Computed band gap and volume per atom of crystals of space group Pmmn that contain oxygen

The table below lists the band gap and volume per atom of 13 crystals of space group Pmmn that contain oxygen, calculated with PBE in the unnamed code. The band gaps from PBE are, as a rule, underestimates of the measured values.

| crystal | band gap (eV) | volume per atom (Å³) |
|---|---|---|
| ZrHfO4 | 4.19 | 11.471 |
| BaSrO4 | 2.53 | 15.683 |
| Ta2O5 | 2.42 | 14.139 |
| HfTiO4 | 2.30 | 10.807 |
| ZrTiO4 | 2.30 | 10.874 |
| HfSnO4 | 1.71 | 11.683 |
| CaCo2O4 | 0.96 | 10.960 |
| MgCo2O4 | 0.63 | 9.781 |
| CdCo2O4 | 0.36 | 10.979 |
| CoCu2O3 | 0.00 | 11.129 |
| BaSrCuO3 | 0.00 | 16.200 |
| SrCu2O3 | 0.00 | 13.712 |
| HfNbO4 | 0.00 | 11.113 |

The volume per atom ranges from 9.781 Å³ for MgCo2O4 to 16.200 Å³ for BaSrCuO3. I see no clear relation between the band gap and the volume per atom in this table. Of the crystals listed, 3 contain strontium. Their mean volume per atom is 15.198 Å³, while the others have a mean of 11.294 Å³.